The values in the following table are the density, minimum direct gap and lattice parameter a of 9 crystals with the spinel structure that contain sulfur. I obtained them from PBE calculations carried out in VASP.

| crystal | density (g/cm³) | minimum direct gap (eV) | a (Å) |
|---|---|---|---|
| Lu2HgS4 | 6.51 | 0.370 | 11.1465 |
| Lu2CdS4 | 5.72 | 1.221 | 11.1129 |
| In2CdS4 | 4.67 | 1.136 | 11.0212 |
| La2CdS4 | 4.22 | 1.143 | 11.7781 |
| Al2CdS4 | 3.51 | 2.467 | 10.3705 |
| Sc2CdS4 | 3.46 | 0.948 | 10.8275 |
| ZnAl2S4 | 3.21 | 2.518 | 10.0854 |
| CaY2S4 | 3.02 | 2.514 | 11.5050 |
| MgAl2S4 | 2.56 | 2.567 | 10.2361 |

A higher density mostly goes with a smaller minimum direct gap in this table. The minimum direct gap of Lu2CdS4 is larger than that of Sc2CdS4 (1.221 eV against 0.948 eV), even though Lu2CdS4 has the higher density (5.72 g/cm³ against 3.46 g/cm³). Volumes from PBE are usually a little above the measured values, so the densities are a little too low.